This table holds change in volume per atom and distance to the site's neighbours of 10 point defects in crystals that contain tellurium. None of it is measured. I calculated everything with PBE+D3(BJ) in VASP.

```
crystal	crystal structure	defect	change in volume (%)	mean distance to neighbours (Å)
Te	P3_121	5.56% Sb	-0.365	2.93
W4TeS7	P3m1	25% Bi	8.258	2.70
VWTe2S2	P-6m2	Cr-doped, cell of 24 atoms	-0.033	2.63
GaIn3TeSe3	P3m1	16.7% As	-0.668	2.60
TiPd2Te4Se2	P3m1	Cl-doped, cell of 36 atoms	-0.263	2.56
TiTe2	CdI2 type	P-doped, cell of 27 atoms	-1.450	2.41
Sb4Te5Se	R-3m	Pb-doped, cell of 30 atoms	0.236	3.10
Ta2W2Te3Se5	P3m1	P-doped, cell of 36 atoms	-0.445	2.46
Ga3InTeSe3	P3m1	Pb-doped, cell of 32 atoms	1.029	2.89
BiSb3Te4S2	Cm	Mg-doped, cell of 30 atoms	-1.451	2.56
```

The change in volume per atom and the distance to the site's neighbours tend to rise together in this table. W4TeS7 with 25% Bi and Te with 5.56% Sb go against this. W4TeS7 with 25% Bi has the larger change in volume per atom (8.258 % against -0.365 %), yet its distance to the site's neighbours is smaller: 2.70 Å against 2.93 Å. Of all entries, W4TeS7 with 25% Bi has the largest change in volume per atom (8.258 %) and Mg-doped BiSb3Te4S2 the smallest (-1.451 %). 3 crystals contain tungsten. Their change in volume per atom averages 2.593 %, against -0.419 % for the remaining ones.